Point defects in crystals that contain oxygen: calculated maximum atomic spin moment and gap between filled and empty levels

What follows is a table of 7 point defects in crystals that contain oxygen with their maximum atomic spin moment and gap between filled and empty levels. None of the values is measured. All were calculated at the PW91 level using SIESTA. The crystal structures were relaxed beforehand with PBEsol.

| crystal | crystal structure | defect | max. spin moment of an atom (μB) | gap between filled and empty levels (eV) |
|---|---|---|---|---|
| Zr3HfO8 | P-4m2 | 8.33% La | 0.076 | 0.000 |
| ScGaIn2O6 | R3 | In vacancy (site 2 of 2), cell of 39 atoms | 0.449 | 0.000 |
| MgZn4Cd3O8 | Cm | 25% Cu | 0.557 | 0.018 |
| MgZn3O4 | P3m1 | Cu-doped, cell of 32 atoms | 0.576 | 0.000 |
| AlGa2InO6 | Cm | Ga vacancy (6-fold site), cell of 29 atoms | 0.627 | 0.040 |
| NiO | R-3m | O interstitial, cell of 29 atoms | 1.314 | 0.717 |
| BaMnO3 | P6_3mc | Mn-on-Ba antisite, cell of 30 atoms | 4.471 | 0.077 |

As a rule, though not a strict one, the crystals with a larger gap between filled and empty levels are also those with a larger maximum atomic spin moment. MgZn4Cd3O8 with 25% Cu does not fit this tendency: its gap between filled and empty levels is larger than that of Cu-doped MgZn3O4 (0.018 eV against 0.000 eV), yet its maximum atomic spin moment is smaller (0.557 μB against 0.576 μB).